## Films with (11-20) faces: minimum direct gap, electron affinity and ionisation energy

The table lists 16 films with (11-20) faces with their minimum direct gap, electron affinity and ionisation energy. All values were calculated with PBE+D3 in VASP. The crystal structures were relaxed beforehand with PBE.

| crystal | crystal structure | film | minimum direct gap (eV) | electron affinity (eV) | ionisation energy (eV) |
|---|---|---|---|---|---|
| MgCdSe2(11-20) | P3m1 | 8.6 Å | 2.1 | 4.01 | 6.068 |
| MgGeN2(11-20) | P3m1 | 6.5 Å | 1.0 | 4.08 | 5.074 |
| MgZnO2(11-20) | R3m | 9.8 Å | 1.9 | 3.68 | 5.526 |
| MgCdTe2(11-20) | R3m | 7.0 Å | 1.8 | 3.64 | 5.490 |
| CuCl(11-20) | wurtzite | 7.7 Å | 1.4 | 3.67 | 5.091 |
| Ga2SbAs(11-20) | R3m | 8.5 Å | 0.8 | 3.97 | 4.721 |
| Al2BiAs(11-20) | P3m1 | 12.8 Å | 0.7 | 3.77 | 4.394 |
| Si3C(11-20) | R3m | 3.4 Å | 1.1 | 4.23 | 5.017 |
| Ga2O3(11-20) | R-3 | 7.6 Å | 2.1 | 5.70 | 7.728 |
| GaInSbAs(11-20) | P3m1 | 6.6 Å | 0.9 | 4.45 | 4.918 |
| LaAgO2(11-20) | R-3m | 3.8 Å | 2.9 | 1.99 | 4.752 |
| ZnSiN2(11-20) | R3m | 9.3 Å | 1.1 | 4.27 | 5.401 |
| Al2AsP(11-20) | R3m | 7.9 Å | 1.6 | 4.26 | 5.543 |
| Al3As2P(11-20) | P3m1 | 8.0 Å | 1.4 | 4.25 | 5.474 |
| CaGaGeH(11-20) | P3m1 | 10.4 Å | 0.7 | 3.63 | 4.160 |
| InAlN2(11-20) | P3m1 | 10.0 Å | 1.0 | 4.30 | 5.280 |

Crystals with a larger minimum direct gap mostly have a higher ionisation energy as well. There are exceptions. Compare LaAgO2(11-20) and Al3As2P(11-20): minimum direct gap 2.9 eV and 1.4 eV, ionisation energy 4.752 eV and 5.474 eV. Here the crystal with the larger minimum direct gap has the lower ionisation energy, against the trend.